On the net spin moments per atom of crystals of space group C2

We consider here 10 crystals of space group C2, whose net spin moments per atom were computed with r2SCAN in VASP 6.6.1 and are listed in the table that follows. The calculations start from structures that had been relaxed with PBE+U. The mean atomic mass depends only on the formula and is therefore not a calculated quantity.

```
crystal       mean atomic mass (u)  net moment per atom (μB)
CoAg10Pb3O12                  75.0                      0.14
La8Mn4O17                     55.3                      0.62
Cr5Ag7O12                     50.3                      0.62
BaCr2Sb2O7                    49.7                      0.00
Cs3Fe2NiF9                    49.3                      0.13
ScNi2BiO6                     46.7                      0.01
Mn11HgO16                     37.9                      0.18
Fe5SbO8                       37.8                      0.01
Ca6Y2Cr4O15                   32.1                      0.00
Na3LiV4O12                    23.6                      0.00
```

In most cases, the crystal with the larger net spin moment per atom of a given pair is also the one with the higher mean atomic mass. Compare Mn11HgO16 with BaCr2Sb2O7: the net spin moment per atom is larger for Mn11HgO16 (0.18 μB, against 0.00 μB), whereas the mean atomic mass is lower (37.9 u, against 49.7 u).